Using PBE as implemented in VASP, the elastic constant C13, elastic constant C33, transverse speed of sound and formation energy were computed for 7 crystals of space group P6_222. The table summarizes these values.

```
crystal	C13 (GPa)	C33 (GPa)	transverse speed of sound (km/s)	formation energy (eV/atom)
TiO2	68.49	104.11	2.55	-3.0345
VSi2	74.48	438.28	5.66	-0.4858
MoSi2	123.95	414.48	4.91	-0.4658
WSi2	143.10	411.86	3.89	-0.2690
WSn2	91.51	244.50	2.37	0.5191
MoPb2	67.72	185.88	1.74	0.7244
WPb2	79.79	180.78	1.44	1.0894
```

The values of formation energy span the interval between TiO2, at -3.0345 eV/atom, and WPb2, at 1.0894 eV/atom. Crystals with a higher transverse speed of sound tend to have a lower formation energy, although the relation is not strict.

The comparison of MoSi2 with TiO2 runs against this pattern. Although MoSi2 has a higher transverse speed of sound (4.91 km/s versus 2.55 km/s), its formation energy of -0.4658 eV/atom is higher than that of TiO2 (-3.0345 eV/atom). The 3 crystals that contain tungsten have a mean formation energy of 0.4465 eV/atom, compared with -0.8154 eV/atom for the others.